**Density, Young's modulus, Poisson's ratio and longitudinal speed of sound of crystals of two elements**

The table lists density, Young's modulus, Poisson's ratio and longitudinal speed of sound for 10 crystals of two elements. All values are calculated with MEAM in LAMMPS.

```
crystal   structure  density (g/cm³)  Young's modulus (GPa)  Poisson's ratio  longitudinal speed of sound (km/s)
CoCu2          C2/m              8.8                 160.33           0.3451                                5.35
CoCu           Imma              8.7                 187.74           0.3263                                5.60
CoCu           Pmm2              8.7                 176.90           0.3246                                5.42
Fe3Co         Fm-3m              8.1                 210.83           0.3206                                6.11
Ni2Cu3         C2/m              8.9                 175.45           0.3178                                5.28
NiCu         P4/mmm              8.9                 187.28           0.3114                                5.40
Co7Ni          Pmm2              8.9                 231.67           0.3087                                6.01
AlNi         P4/mmm              6.0                 188.41           0.3022                                6.54
Ni3Cu    Cu3Au type              8.9                 212.83           0.2991                                5.65
AlN       NiAs type              3.8                 363.92           0.2476                               10.70
```

Mostly, a crystal with a higher density has a lower longitudinal speed of sound. Against the trend, Co7Ni has a higher density than CoCu (Pmm2), 8.9 g/cm³ against 8.7 g/cm³, while its longitudinal speed of sound of 6.01 km/s is higher than the 5.42 km/s of CoCu (Pmm2). The 6 crystals that contain copper have a mean density of 8.8 g/cm³, the others 6.7 g/cm³.